## Results for crystals of space group I4mm: minimum direct gaps

HSE06 calculations in the unnamed code give the minimum direct gaps shown below for 12 crystals of space group I4mm. Structures were relaxed beforehand with PBEsol. Unlike the other columns, the mean atomic mass follows from the formula alone.

\begin{tabular}{lrr}
\hline
crystal & mean atomic mass (u) & minimum direct gap (eV) \\
\hline
Ba3SrZr2Hf2O12 & 61.55 & 4.931 \\
Ba3SrZr2Sn2O12 & 55.57 & 4.115 \\
WSnO5 & 54.65 & 3.966 \\
ZrTiPb2O6 & 64.95 & 3.806 \\
ZrTiGe2O6 & 38.03 & 3.794 \\
KNa2CuO2 & 30.10 & 3.709 \\
KNa2AgO2 & 37.49 & 3.684 \\
KNa2LiO2 & 20.67 & 3.203 \\
HfWO5 & 63.19 & 2.965 \\
Ba3SrZr2Pb2O12 & 64.42 & 1.704 \\
TaVO5 & 44.56 & 1.375 \\
Sn2Pb3Te4Se & 144.84 & 0.270 \\
\hline
\end{tabular}

Sorting by the mean atomic mass gives no clear trend in the minimum direct gap. The mean atomic mass of ZrTiPb2O6 (64.95 u) is close to that of Ba3SrZr2Pb2O12 (64.42 u), while the minimum direct gaps differ clearly (3.806 eV and 1.704 eV).